Each row gives one of 8 films with (001) faces, with the mean nearest-neighbour distance, work function, surface energy and density of states near the Fermi level calculated with PBEsol in the unnamed plane-wave code.

```
crystal         crystal structure    film  mean nearest-neighbour distance (Å)  work function (eV)  surface energy (J/m²)  DOS within 0.2 eV of the Fermi level (states/eV per atom)
Zr2Cu(001)                 I4/mmm  16.6 Å                               2.8001               4.007                    2.3                                                      1.292
Fe(001)                       bcc  17.0 Å                               2.4059               4.010                    3.1                                                      1.127
TiSi2(001)                   Fddd   6.4 Å                               2.5290               3.847                    2.2                                                      0.872
CrB(001)                     Cmcm   5.8 Å                               1.9271               4.858                    4.3                                                      0.767
LuNi4P2(001)             P4_2/mnm   8.9 Å                               2.2922               4.409                    2.1                                                      0.734
CoNiSiGe(001)                P2_1  13.6 Å                               2.3173               4.573                    1.2                                                      0.476
VCr2As2I2(001)               C2/m   6.1 Å                               2.5666               4.156                    0.1                                                      0.441
AlAu2(001)                 I4/mmm  17.4 Å                               2.7173               4.965                    1.5                                                      0.265
```

The surface energy and the density of states near the Fermi level mostly rise together across the table. CrB(001) runs against this: its surface energy is higher than that of Zr2Cu(001) (4.3 J/m² against 2.3 J/m²), yet its density of states near the Fermi level is lower (0.767 states/eV per atom against 1.292 states/eV per atom).